Computed maximum atomic spin moment and gap between filled and empty levels for a set of point defects in crystals that contain chlorine

Calculations with PBEsol in VASP supply the maximum atomic spin moment and gap between filled and empty levels of the 13 point defects in crystals that contain chlorine shown below.

| crystal | crystal structure | defect | max. spin moment of an atom (μB) | gap between filled and empty levels (eV) |
|---|---|---|---|---|
| MnNiCl4 | – | 25% In, sheet | 4.4 | 0.022 |
| Na6BrClO2 | Fm-3m | S-doped, cell of 40 atoms | 0.1 | 0.000 |
| CsCl | CsCl type | F interstitial, cell of 33 atoms | 0.3 | 0.701 |
| CsNiCl3 | P6_3/mmc | Cs interstitial, cell of 31 atoms | 1.4 | 0.037 |
| Ca2AsCl | P3m1 | Ca vacancy (4-fold site), +1.5% biaxial strain in the (0001) plane, cell of 35 atoms | 0.2 | 0.105 |
| LiBiCl6 | R-3 | Ni-doped, cell of 32 atoms | 0.8 | 0.000 |
| PbClF | Pmmn | Cl vacancy, −2% biaxial strain in the (100) plane, cell of 23 atoms | 0.1 | 0.230 |
| Li5PS4Cl2 | Amm2 | 6.25% Bi | 0.4 | 0.202 |
| MnH4Cl2O2 | C2/m | Cr-doped, cell of 36 atoms | 4.5 | 0.796 |
| CdCl2 | – | 14.3% Sb, sheet | 0.3 | 0.569 |
| CaCl2 | Pnnm | 12.5% Sb | 0.4 | 0.795 |
| RbNiCl3 | P6_3/mmc | Cl vacancy, cell of 29 atoms | 1.4 | 0.253 |
| Li6MgCl8 | Fm-3m | Cl vacancy (6-fold site), cell of 29 atoms | 0.0 | 0.334 |

The values of maximum atomic spin moment lie between 0.0 μB, found for the Cl vacancy in Li6MgCl8, and 4.5 μB, found for Cr-doped MnH4Cl2O2. No clear relation between the maximum atomic spin moment and the gap between filled and empty levels can be discerned in this table.